I calculated the electronic permittivity, minimum optical phonon frequency and static permittivity of 15 crystals that contain tungsten with PBE+D3(BJ), using VASP, and the values are collected below.

| crystal | structure | electronic relative permittivity | min. optical phonon at Γ (cm⁻¹) | static relative permittivity |
|---|---|---|---|---|
| WMoSe4 | P-6m2 | 13.73 | 28 | 14.0 |
| WMoSe2S2 | Cm | 13.33 | 117 | 13.6 |
| WSe2 | P6_3/mmc | 13.09 | 27 | 13.3 |
| W2TeS3 | Pmc2_1 | 12.99 | 27 | 13.4 |
| W2Se3S | P3m1 | 12.79 | 28 | 13.0 |
| W2Se3S | Pmn2_1 | 12.75 | 27 | 12.9 |
| WMo3S8 | Cm | 12.69 | 36 | 12.8 |
| WSeS | P6_3mc | 12.45 | 29 | 12.6 |
| WMo3S8 | Pmm2 | 12.44 | 34 | 12.6 |
| WSeS | P-3m1 | 12.39 | 28 | 12.5 |
| W3MoS8 | R3m | 12.08 | 131 | 12.2 |
| W2SeS3 | P3m1 | 12.07 | 29 | 12.2 |
| WS2 | P6_3/mmc | 11.61 | 30 | 11.6 |
| WMoO4 | Cm | 9.35 | 191 | 11.0 |
| Cu2WS4 | P-42m | 6.36 | 91 | 6.7 |

The electronic permittivity and the static permittivity tend to go together: a higher electronic permittivity mostly comes with a higher static permittivity. This does not hold for WSe2 and W2TeS3. With 13.09 against 12.99, WSe2 has the higher electronic permittivity, yet its static permittivity is lower: 13.3 against 13.4. The electronic permittivity ranges from 6.36 for Cu2WS4 to 13.73 for WMoSe4.